### Electron affinity, ionisation energy, surface energy and mean nearest-neighbour distance of films that contain gallium

The table below lists electron affinity, ionisation energy, surface energy and mean nearest-neighbour distance for 10 films that contain gallium, calculated with PBE in VASP.

```
crystal	crystal structure	film	electron affinity (eV)	ionisation energy (eV)	surface energy (J/m²)	mean nearest-neighbour distance (Å)
AlGa2As2P(010)	Imm2	8.0 Å	4.0	5.15	0.652	2.41
GaAlSb2(010)	Cm	6.6 Å	4.7	4.75	0.520	2.69
AlGaWO6(100)	P-42_1m	9.2 Å	6.1	7.53	0.961	1.86
Al3Ga2InSb6(10-10)	P31m	20.0 Å	4.0	4.62	0.423	2.69
AlGaCu2O4(010)	C2/m	4.4 Å	4.0	4.75	1.134	1.84
Al2Ga2AsP3(010)	Cm	3.9 Å	3.8	5.80	0.562	2.32
GaInSbP(11-20)	R3m	8.6 Å	3.9	4.80	0.233	2.53
Al3Ga2As5(100)	Imm2	6.1 Å	4.9	5.22	0.701	2.47
GaIn4Sb5(010)	Cm	9.3 Å	3.9	4.57	0.347	2.79
GaInTe2(11-20)	R-3m	4.3 Å	4.7	5.31	0.118	2.90
```

As a tendency, the crystals whose mean nearest-neighbour distance is larger show a lower surface energy. One departure from this concerns Al3Ga2As5(100) and Al2Ga2AsP3(010). Although the mean nearest-neighbour distance of Al3Ga2As5(100) is larger, at 2.47 Å against 2.32 Å, its surface energy is higher, at 0.701 J/m² against 0.562 J/m². The mean nearest-neighbour distance ranges from 1.84 Å for AlGaCu2O4(010) to 2.90 Å for GaInTe2(11-20).